### A survey of beryllium-doped crystals by calculated change in volume per atom, substitution energy, distance to the site's neighbours and maximum gap near the Fermi level

The table below collects the calculated change in volume per atom, substitution energy, distance to the site's neighbours and maximum gap near the Fermi level of 6 beryllium-doped crystals, obtained with PBE in VASP.

| crystal | crystal structure | defect | change in volume (%) | substitution energy (eV) | mean distance to neighbours (Å) | max. gap near the Fermi level (eV) |
|---|---|---|---|---|---|---|
| Al7As5P2 | R3m | Be-doped, cell of 42 atoms | -1.260 | 1.5 | 2.286 | 1.27 |
| Al3As2P | I-4m2 | Be-doped, cell of 30 atoms | -1.814 | 1.4 | 2.287 | 1.42 |
| AlAs | zinc blende | Be-doped, cell of 54 atoms | -0.970 | 1.3 | 2.317 | 1.47 |
| Al3SbAs2 | Imm2 | Be-doped, cell of 30 atoms | -2.049 | 1.0 | 2.357 | 0.95 |
| Ga3As2P | P3m1 | Be-doped, cell of 24 atoms | -2.683 | 0.6 | 2.263 | 0.74 |
| B3AsN2 | Cm | Be-doped, cell of 36 atoms | 0.136 | 0.6 | 1.619 | 0.56 |

The distance to the site's neighbours ranges from 1.619 Å for Be-doped B3AsN2 to 2.357 Å for Be-doped Al3SbAs2. A larger distance to the site's neighbours is, for the most part, accompanied by a larger maximum gap near the Fermi level.

Against this tendency, Be-doped Al3SbAs2 has a larger distance to the site's neighbours than Be-doped Al3As2P (2.357 Å against 2.287 Å) but a smaller maximum gap near the Fermi level (0.95 eV against 1.42 eV). For Be-doped Al7As5P2 and Be-doped Ga3As2P, the distance to the site's neighbours is close (2.286 Å and 2.263 Å), whereas the maximum gap near the Fermi level is not (1.27 eV and 0.74 eV).